Calculated minimum direct gaps of crystals that contain oxygen

Below are calculated minimum direct gaps for 9 crystals that contain oxygen. The values come from PBE+U calculations run in VASP 6.6.1. Structure relaxation was done separately, with PBEsol, before these calculations. Unlike the other columns, the mean atomic mass does not come from the calculations but from the formula.

| crystal | structure | mean atomic mass (u) | minimum direct gap (eV) |
|---|---|---|---|
| ScGa2Cu3O6 | C2/m | 39.25 | 1.7 |
| W3MoO12 | P4 | 52.47 | 1.0 |
| ZrSi3O8 | Cmmm | 25.29 | 3.0 |
| CaTi2PbO6 | P4/mmm | 43.90 | 2.7 |
| BaSrTi2O6 | P4/mmm | 41.67 | 2.7 |
| ZnGeO3 | R-3 | 37.20 | 3.0 |
| Ba2ZrTiO6 | P4/mmm | 50.97 | 2.8 |
| Al2CoO4 | spinel | 25.27 | 3.9 |
| ZnCdO2 | Pmn2_1 | 52.45 | 0.4 |

The minimum direct gap ranges from 0.4 eV for ZnCdO2 to 3.9 eV for Al2CoO4. Crystals with a larger minimum direct gap tend to have a lower mean atomic mass. The trend does not hold for Ba2ZrTiO6 compared with ScGa2Cu3O6. With a minimum direct gap of 2.8 eV against 1.7 eV, Ba2ZrTiO6 still has the higher mean atomic mass, 50.97 u against 39.25 u.